Calculated density and lattice parameter a of crystals of space group P-3m1 that contain fluorine

Below are 9 crystals of space group P-3m1 that contain fluorine with their density and lattice parameter a, as calculated using the unnamed code with r2SCAN. Mean atomic mass in the table comes from the chemical formula, not from the calculations.

```
crystal,mean atomic mass (u),density (g/cm³),a (Å)
K2TiF6,27,3.077,5.701
K2IrF6,43,4.834,5.767
Ca2SF2,30,2.890,3.916
K2GeF6,29,3.497,5.610
Cs2LiGaF6,46,4.466,6.231
K2RhF6,33,3.757,5.716
TiTl2F6,63,6.531,5.923
SrCa2F6,31,3.630,3.936
Ba2SrF6,53,4.725,4.291
```

Crystals with a larger lattice parameter a mostly have a higher density as well, though not in every case. Compare K2TiF6 with SrCa2F6. The lattice parameter a of K2TiF6 is larger (5.701 Å against 3.936 Å), yet its density (3.077 g/cm³) is lower than that of SrCa2F6 (3.630 g/cm³). Of all entries, Cs2LiGaF6 has the largest lattice parameter a at 6.231 Å, while Ca2SF2 has the smallest at 3.916 Å. Close in lattice parameter a (5.701 Å vs. 5.767 Å), K2TiF6 and K2IrF6 still differ clearly in density: 3.077 g/cm³ against 4.834 g/cm³.